Formation energy and volume per atom of crystals that contain zirconium

Listed below are 11 crystals that contain zirconium with their formation energy and volume per atom, all calculated in VASP 6.6.1 with LDA.

```
crystal        structure  formation energy (eV/atom)  volume per atom (Å³)
SrMg4Zr            P-6m2                      0.1132                  24.8
Sc2ZrHfIn2Co4       Amm2                     -0.4167                  15.7
ZrTiGe2             Pmma                     -0.6013                  16.8
Li5ZrAs2N         P4/mmm                     -0.8701                  14.5
ZrWS4              P-6m2                     -1.1678                  18.9
ZrHf3Se8            C2/m                     -1.2102                  23.7
Zr4CN3              Cmmm                     -1.9079                  11.9
Zr5Hf3N8           P-6m2                     -2.1580                  11.4
NaLaZr2O6           Amm2                     -3.5349                  13.6
Sr2ZrTiO6         P4/mmm                     -3.6108                  12.7
ZrO2            P4_2/nmc                     -3.8795                  10.8
```

Crystals with a larger volume per atom tend to have a higher formation energy, though not in every case. ZrHf3Se8 runs against this: its volume per atom is larger than that of Sc2ZrHfIn2Co4 (23.7 Å³ against 15.7 Å³), yet its formation energy is lower (-1.2102 eV/atom against -0.4167 eV/atom). NaLaZr2O6 and Zr4CN3 form a further exception: NaLaZr2O6 has the larger volume per atom (13.6 Å³ against 11.9 Å³), yet its formation energy is lower than that of Zr4CN3 (-3.5349 eV/atom against -1.9079 eV/atom). The 3 crystals that contain oxygen have a mean formation energy of -3.6751 eV/atom. The others average -1.0273 eV/atom.